The table below lists the maximum gap near the Fermi level and defect formation energy of 17 point defects in crystals that contain cadmium, all calculated with PBEsol in SIESTA.

```
crystal      crystal structure                                                                                       defect  max. gap near the Fermi level (eV)  defect formation energy (eV)
Mg4ZnCdAs4                  P1                                   As vacancy (next to 1 Cd, 4 Mg and 2 Zn), cell of 29 atoms                               0.238                           2.4
Zn3CdO4                   P3m1                                                    O vacancy (site 4 of 4), cell of 31 atoms                               0.316                           4.3
Cd2HgSeS2                 P3m1                                                             F interstitial, cell of 25 atoms                               0.444                          −1.6
Mg3Cd3Se2S4                 Cm                                   Cd-on-Mg antisite (next to 5 S and 1 Se), cell of 36 atoms                               0.497                           1.8
Ca2MgCdI2N2               Cmm2                                                          Mg-on-Ca antisite, cell of 32 atoms                               0.626                           0.9
Cd6TeSe5                    R3                                            Se-on-Cd antisite (site 3 of 4), cell of 24 atoms                               0.758                           2.7
Cd4Se3S                     Cm                                                           Se-on-S antisite, cell of 32 atoms                               0.795                           0.2
Cd3Te2Se                    Pm                                                   Cd vacancy (site 6 of 6), cell of 23 atoms                               0.850                           2.5
MgGa4CdO8                F-43m                                          O vacancy (next to 3 Ga and 1 Mg), cell of 27 atoms                               0.874                           5.5
ZnCdO2                     R3m                                          O vacancy (next to 1 Cd and 3 Zn), cell of 27 atoms                               0.984                           3.4
Zn2CdSeS2                 P3m1                                          S vacancy (next to 1 Cd and 3 Zn), cell of 23 atoms                               1.271                           3.4
ZnCdHgS3                  P3m1  S vacancy (next to 3 Cd and 1 Hg), +2% biaxial strain in the (0001) plane, cell of 23 atoms                               1.476                           2.7
MgCdSe2                  I-42d                                                          Cd-on-Mg antisite, cell of 32 atoms                               1.505                           1.4
MgZn2Cd2S5                 R3m                                            Cd-on-Zn antisite (site 1 of 2), cell of 30 atoms                               1.727                           0.3
MgCdI4                       –                                   I vacancy (next to 2 Cd and 1 Mg), sheet, cell of 35 atoms                               2.432                           3.1
Na2CdCl4                  Pbam                                                            Cl interstitial, cell of 29 atoms                               3.079                           0.8
Mg3CdF8                   Cmmm                                                   Mg vacancy (site 1 of 2), cell of 23 atoms                               5.128                          12.4
```

The defect formation energy runs from −1.6 eV for the F interstitial in Cd2HgSeS2 up to 12.4 eV for the Mg vacancy in Mg3CdF8. I don't see any clear relation between defect formation energy and maximum gap near the Fermi level in this table. The defects are neutral, and their energies refer to atoms exchanged with the pure elements.